## Calculated mean nearest-neighbour distance and density for crystals that contain nickel

Below you'll find mean nearest-neighbour distance and density for 15 crystals that contain nickel. These are calculated values. I used VASP with PBEsol.

| crystal | structure | mean nearest-neighbour distance (Å) | density (g/cm³) |
|---|---|---|---|
| Ni2HN | P-4m2 | 1.73 | 6.826 |
| Ni2P | Pnma | 2.20 | 7.581 |
| Co3NiSi8 | Pmmm | 2.29 | 5.067 |
| Fe2CoNi | P3m1 | 2.36 | 9.559 |
| VCo2Ni | R-3m | 2.40 | 8.963 |
| MnNi2P | Heusler | 2.43 | 7.671 |
| MnNi | Amm2 | 2.46 | 8.811 |
| TiTaAl3Ni3 | R3m | 2.47 | 7.497 |
| TiAl9Ni2Pt3 | R3 | 2.49 | 7.042 |
| NiCu5 | C2/m | 2.49 | 9.349 |
| Ni3Tc | Cu3Au type | 2.52 | 10.066 |
| Zn2NiCu | P4/mmm | 2.53 | 8.809 |
| Ta4CoNi | P4/nmm | 2.53 | 13.795 |
| CoNiRu2Ge4 | R-3m | 2.54 | 9.705 |
| NiBi2 | P31m | 2.64 | 11.309 |

The largest mean nearest-neighbour distance in the table belongs to NiBi2 (2.64 Å). The smallest belongs to Ni2HN (1.73 Å). Crystals with a larger mean nearest-neighbour distance mostly have a higher density as well. It's a tendency, not a rule. TiAl9Ni2Pt3 and Fe2CoNi go against this. TiAl9Ni2Pt3 has the larger mean nearest-neighbour distance of the two (2.49 Å against 2.36 Å), but its density is lower: 7.042 g/cm³ against 9.559 g/cm³.